Mean nearest-neighbour distance and density of crystals that contain aluminium: Calculated Values

For 8 crystals that contain aluminium, the mean nearest-neighbour distance and density were calculated with LDA using GPAW, and the table gives the results. No calculation enters the mean atomic mass, which the formula alone fixes.

| crystal | structure | mean atomic mass (u) | mean nearest-neighbour distance (Å) | density (g/cm³) |
|---|---|---|---|---|
| Nb6AlGa | Pm-3 | 82 | 2.59 | 8.25 |
| Ga3AlAs4 | Cm | 67 | 2.44 | 4.98 |
| Al3BP2N2 | P-4m2 | 23 | 1.94 | 2.99 |
| Al3NiRh2 | P-3m1 | 58 | 2.51 | 7.63 |
| Al2Ga4As3P3 | C2 | 54 | 2.38 | 4.25 |
| AlIn3B2As6 | Cm | 70 | 2.26 | 5.48 |
| TaAl | R-3m | 104 | 2.84 | 10.47 |
| Al2TeSe | P3m1 | 65 | 2.53 | 4.05 |

The mean atomic mass and the mean nearest-neighbour distance mostly rise together across the table. Compare AlIn3B2As6 with Al3NiRh2: the mean atomic mass is 70 u against 58 u, while the mean nearest-neighbour distance is 2.26 Å against 2.51 Å, so AlIn3B2As6 has the smaller mean nearest-neighbour distance despite the higher mean atomic mass. TaAl has the largest mean nearest-neighbour distance, 2.84 Å, while Al3BP2N2 has the smallest, 1.94 Å.